Electron affinity, band gap and ionisation energy of films that contain zinc

I ran LDA calculations in VASP for 9 films that contain zinc. The table gives the resulting electron affinity, band gap and ionisation energy for each of them. The crystal structures come from an earlier relaxation with r2SCAN.

| crystal | crystal structure | film | electron affinity (eV) | band gap (eV) | ionisation energy (eV) |
|---|---|---|---|---|---|
| ZnHgSe2(11-20) | P3m1 | 8.3 Å | 4.731 | 1.14 | 5.871 |
| ZnSnAsP(010) | Cc | 12.2 Å | 4.703 | 0.47 | 5.176 |
| ZnCu2GeSe2S2(010) | Pmn2_1 | 13.2 Å | 4.562 | 0.58 | 5.146 |
| Zn2CdSe3(11-20) | P3m1 | 6.1 Å | 4.291 | 1.61 | 5.902 |
| Zn3Se2S(100) | Cmc2_1 | 17.6 Å | 4.255 | 1.73 | 5.986 |
| MgZn2N2(11-20) | P-3m1 | 6.6 Å | 4.035 | 0.71 | 4.743 |
| MgZn2Te3(100) | Imm2 | 10.9 Å | 3.732 | 1.82 | 5.549 |
| Zn2TeS(11-20) | R3m | 4.0 Å | 3.409 | 2.55 | 5.959 |
| Na4ZnCdS4(001) | I222 | 21.8 Å | 3.105 | 1.94 | 5.040 |

Of all entries, ZnHgSe2(11-20) has the largest electron affinity, at 4.731 eV, and Na4ZnCdS4(001) the smallest, at 3.105 eV. Crystals with a larger electron affinity mostly have a smaller band gap. Among the exceptions I count ZnHgSe2(11-20) and ZnCu2GeSe2S2(010). Here the crystal with the larger electron affinity, ZnHgSe2(11-20) (4.731 eV against 4.562 eV), has the larger band gap (1.14 eV against 0.58 eV). Among the 4 crystals that contain selenium, the electron affinity averages 4.460 eV. The remaining crystals average 3.797 eV.